## Crystals that contain molybdenum: transverse speed of sound, bulk modulus, Young's modulus and density

The table lists the transverse speed of sound, bulk modulus, Young's modulus and density of 9 crystals that contain molybdenum. All values were calculated with PET-MAD-S 1.6 in UPET.

```
crystal	transverse speed of sound (km/s)	bulk modulus (GPa)	Young's modulus (GPa)	density (g/cm³)
WMo2O9 (Cmmm)	4.74	165.61	267.35	4.829
Ti3MoN2 (Imm2)	4.14	205.67	267.40	6.028
Ti2WMoSi4Ge4 (C2)	3.95	154.73	280.27	7.491
AlMo6Ge (Pm-3)	3.67	188.41	306.70	9.265
WMoSiGe (P3m1)	3.68	202.15	339.52	10.278
AlIrMo6 (Pm-3)	3.28	198.45	292.70	10.845
TaMoC2 (P-6)	3.54	284.84	352.35	10.862
TaNbMo2 (Heusler)	2.53	160.25	191.21	11.505
Ta4WMoC2N4 (Cm)	3.35	286.75	378.47	13.190
```

The density and the transverse speed of sound tend to move in opposite directions. A higher density mostly goes with a lower transverse speed of sound. One exception is WMoSiGe. It has a higher density than AlMo6Ge (10.278 g/cm³ against 9.265 g/cm³), but a higher transverse speed of sound (3.68 km/s against 3.67 km/s).

The 3 crystals that contain tantalum have a mean density of 11.852 g/cm³. The others have a mean of 8.123 g/cm³. The largest value of the density is 13.190 g/cm³, for Ta4WMoC2N4. The smallest is 4.829 g/cm³, for WMo2O9.